Using UPET with PET-MAD-S 1.6, we computed the minimum optical phonon frequency, elastic constant C33, shear modulus and elastic constant C44 of 18 crystals of space group R-3m, and the table reports the results.

| crystal | min. optical phonon at Γ (cm⁻¹) | C33 (GPa) | shear modulus (GPa) | C44 (GPa) |
|---|---|---|---|---|
| Al4GaN5 | 131.2 | 615.68 | 189.13 | 160.18 |
| TiSiN2 | 258.0 | 592.48 | 213.99 | 214.45 |
| Si2CN | 117.0 | 569.96 | 147.62 | 117.23 |
| Ta2Nb3C5 | 75.8 | 344.65 | 126.75 | 184.45 |
| ScTiH4 | 215.0 | 206.26 | 64.99 | 57.97 |
| Zn2Cu3 | 48.8 | 178.04 | 22.54 | 10.09 |
| HfZn3Ga3 | 25.3 | 145.63 | 46.92 | 36.85 |
| NaLi4F5 | 99.9 | 140.93 | 43.99 | 44.48 |
| Tl4C3 | 27.3 | 97.94 | 35.41 | 28.61 |
| Pb2IN | 47.8 | 92.77 | 19.54 | 28.84 |
| In2TeS | 60.8 | 74.31 | 20.48 | 23.48 |
| Pb5Te2S3 | 27.3 | 66.77 | 24.23 | 38.60 |
| AgSn2As2 | 47.7 | 66.56 | 10.71 | 4.00 |
| MgSn2As2 | 62.7 | 56.81 | 26.36 | 27.09 |
| Ac4LiHgGe2 | 46.0 | 53.81 | 7.60 | 5.20 |
| Sr2AsBr | 66.9 | 42.22 | 19.76 | 19.61 |
| K4CdSb2 | 25.0 | 31.61 | 5.22 | 2.14 |
| BaSrI2F2 | 11.3 | 17.95 | 5.71 | 1.65 |

Of all entries, Al4GaN5 shows the highest elastic constant C33 and BaSrI2F2 the lowest, at 615.68 GPa and 17.95 GPa respectively. As a rule, though not without exceptions, the crystals with the higher elastic constants C33 also show the higher shear moduli. Compared with MgSn2As2, Pb2IN has a higher elastic constant C33 (92.77 GPa versus 56.81 GPa) but a shear modulus that is lower (19.54 GPa versus 26.36 GPa), contrary to the general tendency. One more departure from the trend concerns Zn2Cu3 and Tl4C3, where the crystal with the higher elastic constant C33, Zn2Cu3 at 178.04 GPa against 97.94 GPa, does not have the expected shear modulus: its value of 22.54 GPa is lower than the 35.41 GPa found for Tl4C3. Taking only the 4 crystals that contain nitrogen, the mean elastic constant C33 comes to 467.72 GPa. Over all other entries it is 108.82 GPa.